The table below lists the distance to the site's neighbours and density of states near the Fermi level of 9 point defects in crystals that contain boron, calculated with PBEsol in the unnamed code.

```
crystal   crystal structure                                                               defect  mean distance to neighbours (Å)  DOS within 0.4 eV of the Fermi level (states/eV per atom)
Co2B                 I4/mcm                                                                25% P                             2.18                                                       1.06
LuOs3B2              P6/mmm                                           Ru-doped, cell of 36 atoms                             2.17                                                       0.56
NbB2                 P6/mmm                                                             2.78% Al                             1.99                                                       0.34
MoB2               P6_3/mmc                                                              3.12% C                             1.68                                                       0.30
AgBF5                  P4/n                                                                 5% O                             1.92                                                       0.27
Ta5B6                  Cmmm                                                              16.7% N                             2.13                                                       0.27
Ru2B3              P6_3/mmc                                           Ag-doped, cell of 40 atoms                             2.26                                                       0.23
AlB2AsP2                 Cm  Ge-doped, +3% biaxial strain in the (10-10) plane, cell of 24 atoms                             2.11                                                       0.18
YB4                  P4/mbm                                           Lu-doped, cell of 40 atoms                             2.79                                                       0.12
```

Of the crystals in the table, Co2B with 25% P has the highest density of states near the Fermi level (1.06 states/eV per atom) and Lu-doped YB4 the lowest (0.12 states/eV per atom). No clear connection between the distance to the site's neighbours and the density of states near the Fermi level can be discerned in these data.